### Crystals of space group P4/mmm: effective electron mass and band gap

Here you will find calculated values of the effective electron mass and band gap for 9 crystals of space group P4/mmm. The calculations were done with LDA in FLEUR. The crystal structures had been relaxed with PBEsol before these calculations were made. The column with the mean atomic mass is derived from the formula of each crystal rather than calculated.

| crystal | electron mass (mₑ) | mean atomic mass (u) | band gap (eV) |
|---|---|---|---|
| Tl2SnPbI6 | 0.09 | 149.6 | 0.5 |
| Cs2SnPbCl6 | 0.20 | 80.4 | 1.0 |
| Cs3I2Br | 0.28 | 122.1 | 3.6 |
| K3BaSe2I | 0.31 | 77.1 | 0.8 |
| Na2BrCl | 0.33 | 40.3 | 4.3 |
| Li2ClF | 0.53 | 17.1 | 6.2 |
| BaSrF4 | 0.53 | 50.2 | 6.3 |
| BaSrTi2O6 | 0.55 | 41.7 | 1.8 |
| NaTi2BiO6 | 0.67 | 42.4 | 1.9 |

NaTi2BiO6 has the largest effective electron mass in this set, 0.67 mₑ, while Tl2SnPbI6 has the smallest, 0.09 mₑ. As a general tendency, the mean atomic mass is lower where the effective electron mass is larger. NaTi2BiO6 and Li2ClF go against this tendency. The effective electron mass of NaTi2BiO6 (0.67 mₑ) is larger than that of Li2ClF (0.53 mₑ), yet its mean atomic mass (42.4 u) is higher than the mean atomic mass of Li2ClF (17.1 u). The mean effective electron mass is 0.23 mₑ for the 3 crystals that contain iodine and 0.47 mₑ for all the others.